The defect formation energy and maximum shift of a host atom of 9 fluorine interstitials are shown below. They were computed with GPAW 26.7.0 at the PBEsol level.

```
crystal,crystal structure,defect,defect formation energy (eV),max. shift of a host atom (Å)
Cu3N,ReO3 type,"F interstitial, cell of 33 atoms",-2.1,0.033
Si3Ge4Sn,P3m1,"F interstitial, cell of 33 atoms",-2.6,0.048
Ge5Sn3,R3m,"F interstitial, cell of 33 atoms",-2.2,0.060
AlP,wurtzite,"F interstitial, cell of 37 atoms",-2.1,0.251
GaF3,R-3c,"F interstitial, cell of 33 atoms",1.8,0.386
K2GeF6,P-3m1,"F interstitial, cell of 28 atoms",1.1,0.582
SiGe,zinc blende,"F interstitial, cell of 33 atoms",-1.4,0.828
ScAl2InO6,R3,"F interstitial, cell of 41 atoms",1.8,1.131
NiSi3P4,I-42m,"F interstitial, cell of 33 atoms",-0.8,1.293
```

The table shows a tendency. The larger the maximum shift of a host atom, the higher the defect formation energy, in most cases. The F interstitial in NiSi3P4 goes against this tendency when set beside the F interstitial in GaF3. Its maximum shift of a host atom is larger (1.293 Å against 0.386 Å). Its defect formation energy is lower (-0.8 eV against 1.8 eV). The defect energies assume neutral defects. Atoms are exchanged with the pure elements.